Below are the maximum atomic spin moment and band gap on the k-point mesh of 19 crystals of four elements. They were calculated, not measured. The method was PBE+U, and the program was VASP. Zero stands for any gap under 0.1 eV.

| crystal | max. spin moment of an atom (μB) | gap on the k-point mesh (eV) |
|---|---|---|
| Li3Mn2GaO6 (C2/m) | 3.82 | 1.6 |
| K4MnCu3F12 (Cmmm) | 4.52 | 0.0 |
| CaCr2As2O10 (Fddd) | 2.55 | 0.0 |
| NaLi2VO3 (P4_2/mnm) | 1.78 | 1.2 |
| Mn5Be3Co4O16 (C2) | 4.55 | 0.9 |
| SrV2P2O8 (R-3) | 2.61 | 3.3 |
| BaMnAgF6 (Cc) | 3.85 | 1.1 |
| Na2CrFeO4 (Imma) | 4.27 | 2.4 |
| Nb2Cr2Co2O9 (Cc) | 3.69 | 1.0 |
| Cs2CrNi3F12 (R-3m) | 2.85 | 0.0 |
| MnZnPO5 (C2/c) | 3.89 | 0.6 |
| Li5Cr5Fe2O12 (C2) | 3.71 | 1.7 |
| Mg2MnGaO5 (Ima2) | 3.85 | 0.8 |
| Mn2NiWO6 (R3) | 4.60 | 2.7 |
| Na6V2MnF18 (P1) | 2.98 | 1.9 |
| LaGd3Cl4O4 (Amm2) | 6.84 | 4.4 |
| CsCoCuF6 (Imma) | 3.15 | 0.0 |
| RbScCo2F10 (Pmma) | 3.21 | 2.0 |
| Ba4La2Fe6O13 (Fmmm) | 3.65 | 1.7 |

No crystal in the table exceeds the maximum atomic spin moment of LaGd3Cl4O4, which is 6.84 μB. None falls below that of NaLi2VO3, which is 1.78 μB. In this table, the band gap on the k-point mesh does not follow the maximum atomic spin moment in any clear way. The 3 crystals that contain vanadium have a mean maximum atomic spin moment of 2.46 μB. The others have a mean of 3.94 μB.

Whether all of these crystals can be made is not settled by calculations of this kind. Some are known only on paper.